### Crystals of four elements and their mean nearest-neighbour distance and maximum atomic spin moment

The table that follows gathers 16 crystals of four elements together with their mean nearest-neighbour distance and maximum atomic spin moment. The values are not measured but calculated, with PBE as implemented in the unnamed code.

```
crystal       structure  mean nearest-neighbour distance (Å)  max. spin moment of an atom (μB)
Zn2CrAl3S8         R-3m                                 2.37                               2.6
Hf2Ta3CrSb2          Pm                                 2.71                               1.5
Co5Pd3Si2Ge2       Pmm2                                 2.37                               0.7
Mn2Rh2SbAs3          Pm                                 2.43                               1.6
HfTi2VO8           Pmmm                                 1.97                               0.8
CeZnAgAs2          P3m1                                 2.70                               0.9
Sc2V2SiGe          P4mm                                 2.63                               0.2
Mn2FeCo3Ni6        Pmm2                                 2.50                               3.1
MnCoNiCu           P4mm                                 2.44                               2.5
Ba2TiRuO6         Fm-3m                                 2.17                               1.1
Ba2MnSnO6        P4/mmm                                 2.16                               2.5
Li2CuMo2O8          P-1                                 1.86                               0.6
BaMnPbBi           Imm2                                 3.13                               3.9
Mg2CoGeO4           R3m                                 2.16                               2.5
TiCo2WO8           Amm2                                 1.80                               2.7
Sr2NiMoO6          I4/m                                 2.08                               1.6
```

For these crystals, mean nearest-neighbour distance and maximum atomic spin moment seem to vary independently of one another. The mean nearest-neighbour distance ranges from 1.80 Å for TiCo2WO8 to 3.13 Å for BaMnPbBi.